## Crystals of space group P3m1 that contain carbon: calculated lattice parameter a, minimum direct gap, density and formation energy

This table gathers calculated values of the lattice parameter a, minimum direct gap, density and formation energy for 11 crystals of space group P3m1 that contain carbon. All of them come from PBEsol calculations run in CP2K 2026.2.

| crystal | a (Å) | minimum direct gap (eV) | density (g/cm³) | formation energy (eV/atom) |
|---|---|---|---|---|
| HfSiC2 | 3.35 | 1.402 | 7.43 | -0.1029 |
| SrGeCO | 3.50 | 1.424 | 4.77 | -0.7444 |
| TiSi2C3 | 3.15 | 0.629 | 3.46 | -0.1251 |
| SiC3 | 2.82 | 3.598 | 3.28 | 0.4378 |
| SrHfCO | 3.75 | 1.596 | 6.66 | -1.4947 |
| ZrSiC2 | 3.37 | 0.819 | 4.51 | 0.0031 |
| SrSnCO | 3.78 | 0.790 | 5.08 | -0.7123 |
| SrZrCO | 3.79 | 1.564 | 4.58 | -1.4389 |
| ZrGeC2 | 3.46 | 1.238 | 5.46 | 0.2804 |
| Si4SnC5 | 3.19 | 2.277 | 4.18 | 0.0851 |
| HfSi2C3 | 3.22 | 0.565 | 6.21 | -0.0926 |

Across the table, crystals with a larger lattice parameter a mostly have a lower formation energy, although the link is not strict. The comparison between ZrGeC2 and TiSi2C3 departs from this pattern, since ZrGeC2 has the larger lattice parameter a, 3.46 Å against 3.15 Å, while its formation energy is higher, 0.2804 eV/atom against -0.1251 eV/atom. For SrHfCO and SrSnCO, the lattice parameter a is almost equal, at 3.75 Å and 3.78 Å, whereas the formation energy is clearly different, at -1.4947 eV/atom and -0.7123 eV/atom. The largest lattice parameter a in this set belongs to SrZrCO (3.79 Å), and the smallest lattice parameter a belongs to SiC3 (2.82 Å).